## Maximum zone-centre phonon frequency without LO shift and formation energy for a set of crystals of space group I-42m

Consider 17 crystals of space group I-42m. For each of them, maximum zone-centre phonon frequency without LO shift and formation energy were calculated with SevenNet-0, using SevenNet 0.13.0, and the results are collected in the table.

| crystal | max. phonon at Γ, no LO shift (cm⁻¹) | formation energy (eV/atom) |
|---|---|---|
| Cu2ZnSnS4 | 296.2 | -0.468 |
| ZrAl2PbSe6 | 310.0 | -0.656 |
| Cu2HgSnO4 | 490.6 | -0.677 |
| ZrHf2TiSe8 | 235.9 | -1.109 |
| LiLaSn2O6 | 747.2 | -2.094 |
| KLaSn2O6 | 706.5 | -2.122 |
| K2CaSiO4 | 838.7 | -2.348 |
| Hf2InAgO6 | 812.9 | -2.381 |
| SrNbAl2O6 | 733.2 | -2.714 |
| BaZrAl2O6 | 681.0 | -2.908 |
| ZrHf2SnO8 | 685.4 | -2.995 |
| SrZrAl2O6 | 740.2 | -3.030 |
| KLaTi2O6 | 764.7 | -3.051 |
| NaLaTi2O6 | 779.2 | -3.067 |
| SrCaTi2O6 | 779.5 | -3.170 |
| SrCaZr2O6 | 782.0 | -3.240 |
| BaCaHf2O6 | 780.8 | -3.384 |

As a rule, though not without exceptions, a higher maximum zone-centre phonon frequency without LO shift goes with a lower formation energy in this table. K2CaSiO4 runs against this trend. Its maximum zone-centre phonon frequency without LO shift is higher than that of KLaTi2O6 (838.7 cm⁻¹ against 764.7 cm⁻¹), yet its formation energy is higher (-2.348 eV/atom against -3.051 eV/atom). Reading down the column, Cu2ZnSnS4 has the highest formation energy, -0.468 eV/atom, and BaCaHf2O6 the lowest, -3.384 eV/atom. Averaged over the 14 crystals that contain oxygen, the formation energy comes to -2.656 eV/atom, compared with -0.744 eV/atom for the rest.